**A survey of substitution energy and maximum gap near the Fermi level in hafnium-doped crystals that contain oxygen**

For 17 hafnium-doped crystals that contain oxygen we collect here the substitution energy and maximum gap near the Fermi level, obtained from calculations with PBEsol in Quantum ESPRESSO 7.5.

```
crystal    crystal structure                      defect  substitution energy (eV)  max. gap near the Fermi level (eV)
Mg2TiGeO6                 R3  Hf-doped, cell of 40 atoms                      −0.8                                 3.4
TaAlO4                  Cmmm  Hf-doped, cell of 24 atoms                       0.4                                 2.3
Y2AlGaO6                  R3  Hf-doped, cell of 40 atoms                       1.9                                 3.9
YVO4                I4_1/amd  Hf-doped, cell of 36 atoms                       1.6                                 3.0
LiBiO3                   R3c  Hf-doped, cell of 40 atoms                      −6.3                                 0.9
LiPb2BiO6                 R3  Hf-doped, cell of 30 atoms                      −7.9                                 1.0
LaAlO3                  R-3c  Hf-doped, cell of 40 atoms                       4.0                                 4.1
LiTaO3                   R3c  Hf-doped, cell of 40 atoms                       1.2                                 3.4
ZrO2                  Pca2_1  Hf-doped, cell of 24 atoms                      −0.3                                 3.9
PbTiO3                  P4mm  Hf-doped, cell of 30 atoms                      −1.0                                 1.9
Sc2TaNbO8                 P2  Hf-doped, cell of 24 atoms                       1.1                                 3.7
Sc2AlGaO6                 R3  Hf-doped, cell of 40 atoms                       1.9                                 4.1
ZrTi3O8                   Pm  Hf-doped, cell of 24 atoms                      −0.9                                 2.9
K2NbSbO6              P4/mmm  Hf-doped, cell of 40 atoms                      −0.2                                 0.7
Li2NbAsO6                 R3  Hf-doped, cell of 40 atoms                       0.5                                 2.9
La2TiZnO6                R-3  Hf-doped, cell of 30 atoms                       1.9                                 3.0
MgTa2O6             P4_2/mnm  Hf-doped, cell of 36 atoms                       0.6                                 3.1
```

Crystals with a higher substitution energy mostly show a larger maximum gap near the Fermi level too, even if a few do not follow this pattern. Compare Hf-doped YVO4 with Hf-doped ZrO2. Although Hf-doped YVO4 has the higher substitution energy (1.6 eV versus −0.3 eV), its maximum gap near the Fermi level of 3.0 eV is smaller than that of Hf-doped ZrO2, which is 3.9 eV.